### Exercise: minimum optical phonon frequency, elastic constant C12 and elastic constant C44 for a set of crystals of space group F-43m that contain nickel

The minimum optical phonon frequency, elastic constant C12 and elastic constant C44 of 9 crystals of space group F-43m that contain nickel appear in the table that follows. They come from calculations with PET-OMat-S, carried out in UPET.

| crystal | min. optical phonon at Γ (cm⁻¹) | C12 (GPa) | C44 (GPa) |
|---|---|---|---|
| MnNiAgGe | 103.27 | 112.54 | 23.93 |
| ZnNiAuRh | 118.43 | 169.89 | 90.65 |
| MnInNiIr | 129.36 | 164.70 | 81.30 |
| MnNiRhSi | 134.71 | 212.07 | 65.85 |
| TaCoNiRu | 147.77 | 232.83 | 105.60 |
| MnCoNiGe | 166.91 | 168.28 | 101.83 |
| CoNiCuRu | 176.01 | 150.85 | 108.70 |
| MnCoNi2 | 184.34 | 157.91 | 127.53 |
| FeCoNi2 | 184.75 | 192.80 | 146.51 |

The elastic constant C44 and the minimum optical phonon frequency broadly rise together: the crystals with a higher elastic constant C44 are, for the most part, those with a higher minimum optical phonon frequency. Compare ZnNiAuRh with MnNiRhSi. The elastic constant C44 of ZnNiAuRh is higher (90.65 GPa against 65.85 GPa), while its minimum optical phonon frequency is lower (118.43 cm⁻¹ against 134.71 cm⁻¹). Calculations of this kind do not show whether all of these crystals can be made, and some of them exist only on paper.